The net spin moment per atom, formation energy and mean nearest-neighbour distance of 11 crystals that contain chromium were calculated with LDA in VASP and are gathered in the table that follows.

| crystal | net moment per atom (μB) | formation energy (eV/atom) | mean nearest-neighbour distance (Å) |
|---|---|---|---|
| CrAl2Fe (P4/mmm) | 0.0 | -0.19 | 2.463 |
| Nb4CrN5 (R-3m) | 0.2 | -1.27 | 2.133 |
| CsKCrF6 (F-43m) | 0.2 | -2.91 | 2.067 |
| TiCrIn2O6 (P-6m2) | 0.3 | -2.29 | 1.977 |
| Ti2NbVCr2N6 (P3m1) | 0.3 | -1.37 | 2.052 |
| Mn2CrGaN (P4/mmm) | 0.4 | -0.48 | 2.002 |
| NbCrN2 (R-3m) | 0.4 | -1.05 | 2.069 |
| ZrCr4N5 (I4/mmm) | 0.7 | -0.87 | 1.956 |
| Cr2CuAgSe4 (Cm) | 0.8 | -0.20 | 2.414 |
| ZnCr4CuSe8 (F-43m) | 0.8 | -0.40 | 2.389 |
| ZnCr2Se4 (spinel) | 0.8 | -0.44 | 2.429 |

The highest formation energy in the set belongs to CrAl2Fe (-0.19 eV/atom), and the lowest belongs to CsKCrF6 (-2.91 eV/atom). The mean nearest-neighbour distance and the formation energy move largely in step, and a higher formation energy is found mostly among the crystals whose mean nearest-neighbour distance is larger. Among the crystals that break the pattern are CsKCrF6 and ZrCr4N5, where a larger mean nearest-neighbour distance for CsKCrF6 (2.067 Å against 1.956 Å) goes with a lower formation energy (-2.91 eV/atom against -0.87 eV/atom). The crystals CsKCrF6 and NbCrN2 have nearly the same mean nearest-neighbour distance, 2.067 Å and 2.069 Å, but their formation energy differs clearly, at -2.91 eV/atom and -1.05 eV/atom. The calculations leave open whether all of these crystals can be prepared, and some of them exist only as computed structures.